**Table: band gaps for crystals that contain hafnium**

This table gives the band gaps of 15 crystals that contain hafnium. The values come from optB88-vdW calculations run in SIESTA 5.4.2. The crystal structures were relaxed beforehand, with PBEsol. The mean atomic mass comes straight from the formula. It is not an output of the calculations.

| crystal | structure | mean atomic mass (u) | band gap (eV) |
|---|---|---|---|
| ZrHfO4 | I4_1/a | 55.6 | 4.26 |
| ZrHfO4 | Cmmm | 55.6 | 3.59 |
| BaSrZrHfO6 | P4_2/mmc | 59.1 | 3.42 |
| HfTi3O8 | P2 | 37.5 | 2.79 |
| Hf3TiO8 | P-4m2 | 59.3 | 2.37 |
| Zr2HfTiO8 | Pmm2 | 44.7 | 2.36 |
| ZrHf2SiO8 | P-4m2 | 50.4 | 1.92 |
| Zr2HfGeO8 | P-4m2 | 46.8 | 1.01 |
| HfN | rock salt | 96.2 | 0.00 |
| HfV3O8 | Pmmm | 38.3 | 0.00 |
| Zr2HfNbO8 | I-42m | 48.5 | 0.00 |
| Zr2HfVO8 | P-4m2 | 45.0 | 0.00 |
| HfTi3Si4 | Pmmn | 54.3 | 0.00 |
| Zr2HfNbO8 | P-4m2 | 48.5 | 0.00 |
| Zr2HfN3 | P-3m1 | 67.2 | 0.00 |

Look at the mean atomic mass and band gap columns side by side. No clear trend appears in this set. In this table, 12 crystals contain oxygen. Their mean band gap is 1.81 eV. The remaining crystals average 0.00 eV. Zr2HfTiO8 and Zr2HfVO8 have nearly equal mean atomic mass, 44.7 u and 45.0 u. Yet for Zr2HfTiO8 the band gap is 2.36 eV, and for Zr2HfVO8 it is 0.00 eV.